### Crystals of space group I4/mcm: density, lattice parameter a and band gap

We calculated density, lattice parameter a and band gap for 7 crystals of space group I4/mcm. The method was revPBE. The program was SIESTA 5.4.2. The results are listed below. The mean atomic mass is derived from the formula, not from the calculations.

| crystal | mean atomic mass (u) | density (g/cm³) | a (Å) | band gap (eV) |
|---|---|---|---|---|
| Na2Zn | 37.12 | 2.2 | 7.692 | 0.0 |
| Na2Hg | 82.19 | 4.7 | 7.589 | 0.0 |
| Na2Au | 80.98 | 5.0 | 7.471 | 0.0 |
| BaPdF4 | 53.29 | 4.7 | 6.357 | 1.1 |
| PdPbF4 | 64.94 | 6.3 | 6.097 | 0.8 |
| SrPdF4 | 45.01 | 4.5 | 6.024 | 1.0 |
| SrTiO3 | 36.70 | 4.9 | 5.604 | 1.8 |

Where the band gap is larger, the lattice parameter a is usually smaller. BaPdF4 and PdPbF4 are one exception to this. The band gap of BaPdF4 is larger (1.1 eV against 0.8 eV). Its lattice parameter a is larger (6.357 Å against 6.097 Å). For the 3 crystals that contain sodium, the band gap averages 0.0 eV. For all others it averages 1.2 eV.